### Calculated maximum atomic spin moment and gap between filled and empty levels for point defects in crystals that contain caesium

The table lists maximum atomic spin moment and gap between filled and empty levels for 8 point defects in crystals that contain caesium, calculated at the PBEsol level with SIESTA. The crystal structures were relaxed beforehand with PBE.

| crystal | crystal structure | defect | max. spin moment of an atom (μB) | gap between filled and empty levels (eV) |
|---|---|---|---|---|
| CsInWMoO8 | P3m1 | Cs interstitial, cell of 37 atoms | 0.3 | 0.18 |
| Cs2CoNiCl6 | P-3m1 | Cs interstitial, cell of 31 atoms | 2.4 | 0.02 |
| CsMnI3 | P6_3/mmc | Mn vacancy, cell of 29 atoms | 4.5 | 0.11 |
| CsLaNF | R3m | C-doped, cell of 28 atoms | 0.6 | 0.00 |
| CsAlO2 | Fd-3m | Al interstitial, cell of 33 atoms | 0.5 | 0.58 |
| Cs3La3Si2I4 | Cc | Hf-doped, cell of 24 atoms | 0.3 | 0.19 |
| Cs2Se5 | P2_12_12_1 | Cs vacancy (9-fold site), cell of 27 atoms | 0.2 | 0.00 |
| CsRbGeF6 | F-43m | Cs vacancy, cell of 35 atoms | 0.0 | 0.00 |

The Mn vacancy in CsMnI3 has the largest maximum atomic spin moment in the table (4.5 μB), and the Cs vacancy in CsRbGeF6 has the smallest maximum atomic spin moment (0.0 μB). Knowing the maximum atomic spin moment of a crystal here says little about its gap between filled and empty levels.